Films with (001) faces that contain oxygen: surface energy, band gap, ionisation energy and electron affinity

The surface energy, band gap, ionisation energy and electron affinity of 14 films with (001) faces that contain oxygen in this table come from PBEsol calculations in SIESTA 5.4.2.

| crystal | crystal structure | film | surface energy (J/m²) | band gap (eV) | ionisation energy (eV) | electron affinity (eV) |
|---|---|---|---|---|---|---|
| SiO2(001) | P4_32_12 | 8.8 Å | 2.11 | 3.797 | 8.110 | 4.31 |
| SiGeO4(001) | P2_1/c | 9.4 Å | 1.91 | 2.463 | 7.071 | 4.61 |
| HfO2(001) | Pbca | 10.1 Å | 1.86 | 3.242 | 7.138 | 3.90 |
| Al4GeO8(001) | C2/m | 7.6 Å | 1.79 | 1.724 | 6.736 | 5.01 |
| Al2Ga2SiO8(001) | C2/m | 14.9 Å | 1.76 | 1.661 | 6.618 | 4.96 |
| CrO2(001) | P4_2/mnm | 5.8 Å | 1.56 | 0.533 | 6.044 | 5.51 |
| HfGeO4(001) | I4_1/a | 10.5 Å | 1.29 | 3.716 | 7.424 | 3.71 |
| NaTaO3(001) | Pnma | 10.9 Å | 1.19 | 2.846 | 6.202 | 3.36 |
| ZnO(001) | rock salt | 6.4 Å | 1.02 | 1.013 | 5.099 | 4.09 |
| YNbO4(001) | P2/c | 5.3 Å | 1.02 | 4.041 | 7.127 | 3.09 |
| LaNbO4(001) | I4_1/a | 14.7 Å | 0.79 | 3.764 | 6.713 | 2.95 |
| NaIO4(001) | I4_1/a | 5.9 Å | 0.25 | 1.860 | 7.909 | 6.05 |
| NaClO4(001) | Cmcm | 7.1 Å | 0.15 | 5.771 | 7.455 | 1.68 |
| CsClO4(001) | F-43m | 8.1 Å | 0.09 | 5.609 | 7.010 | 1.40 |

The electron affinity and the band gap tend to move in opposite directions: a larger electron affinity mostly comes with a smaller band gap. An exception: SiO2(001) has a larger electron affinity than NaTaO3(001) (4.31 eV against 3.36 eV), while its band gap is larger (3.797 eV against 2.846 eV). Electron affinity ranges from 1.40 eV for CsClO4(001) to 6.05 eV for NaIO4(001).